### Point defects in crystals that contain phosphorus compared by maximum gap near the Fermi level, outward shift of the neighbours and defect formation energy

The table below lists the maximum gap near the Fermi level, outward shift of the neighbours and defect formation energy of 11 point defects in crystals that contain phosphorus, calculated with r2SCAN in VASP 6.6.1.

```
crystal      crystal structure                                              defect  max. gap near the Fermi level (eV)  mean outward shift of neighbours (Å)  defect formation energy (eV)
BaCdPF                  P4/nmm                         F vacancy, cell of 31 atoms                               1.143                                  0.11                          6.76
Al4In2As3P3                 Cm    P-on-Al antisite (site 3 of 4), cell of 36 atoms                               0.724                                  0.07                          3.23
Al3As2P                  I-4m2  As-on-Al antisite (next to 4 As), cell of 30 atoms                               1.066                                  0.14                          2.79
Al2PN                      R3m    P-on-Al antisite (4-fold site), cell of 28 atoms                               0.261                                 -0.20                          2.57
CaLiP                    P-62m                        Li vacancy, cell of 26 atoms                               1.786                                 -0.01                          2.30
InBSbP                     R3m                         P vacancy, cell of 27 atoms                               0.307                                  0.18                          1.91
AlGaInSb2P              C222_1                  Sb-on-P antisite, cell of 24 atoms                               0.577                                  0.19                          0.52
AlPS4                      I-4                  Al-on-P antisite, cell of 30 atoms                               2.360                                  0.13                          0.48
In4SbP3                  P-43m                  Sb-on-P antisite, cell of 32 atoms                               0.343                                  0.20                          0.34
GaAlP2                     R3m                 Ga-on-Al antisite, cell of 28 atoms                               0.963                                 -0.01                          0.15
AlGa2InP4                 Amm2                 Al-on-In antisite, cell of 32 atoms                               1.602                                 -0.14                         -0.98
```

Plotted against each other, the outward shift of the neighbours and the maximum gap near the Fermi level of these crystals scatter without a clear trend. The outward shift of the neighbours ranges from -0.20 Å for the P-on-Al antisite in Al2PN to 0.20 Å for the Sb-on-P antisite in In4SbP3. Separating out the 3 crystals that contain antimony gives a mean outward shift of the neighbours of 0.19 Å for that group and 0.01 Å for the remainder. All defects are treated as neutral, with energies given for atoms exchanged with the pure elements.